Gathered in the table are 20 crystals that contain phosphorus, together with their band gap and mean nearest-neighbour distance as calculated with VASP 6.6.1 using LAK.

| crystal | band gap (eV) | mean nearest-neighbour distance (Å) |
|---|---|---|
| Be2PbP2 (P-3m1) | 0.000 | 2.4173 |
| TaNbP2 (Pc) | 0.000 | 2.5500 |
| AlP (WC type) | 0.000 | 2.5495 |
| Ru4AsP (P4mm) | 0.000 | 2.3138 |
| TaP (P-62m) | 0.000 | 2.4455 |
| AlSbP2Cl2 (P2/m) | 0.000 | 2.4068 |
| TaNbP2 (Imm2) | 0.000 | 2.5544 |
| ZrP (rock salt) | 0.000 | 2.6663 |
| Ca2LaGeP (P4mm) | 0.208 | 2.8211 |
| LaP (rock salt) | 0.412 | 3.0635 |
| In3BAs2P2 (Pmm2) | 0.468 | 2.3495 |
| In3As2P (P3m1) | 0.526 | 2.6407 |
| In2AsP (P3m1) | 0.728 | 2.6223 |
| CsKSn2P2 (P3m1) | 1.042 | 2.9128 |
| AlGaIn4P6 (Cm) | 1.731 | 2.4943 |
| Al3Ga2As2P3 (R3m) | 1.977 | 2.4113 |
| Al2InP3 (P3m1) | 2.015 | 2.4041 |
| Al3InAs2P2 (Pm) | 2.227 | 2.4255 |
| GaAlP2 (Pmn2_1) | 2.243 | 2.3786 |
| Al3Ga2InP6 (P31m) | 2.243 | 2.3987 |

Within this table, the mean nearest-neighbour distance and the band gap show no clear relation to each other. The mean nearest-neighbour distance spans the range from 2.3138 Å for Ru4AsP to 3.0635 Å for LaP.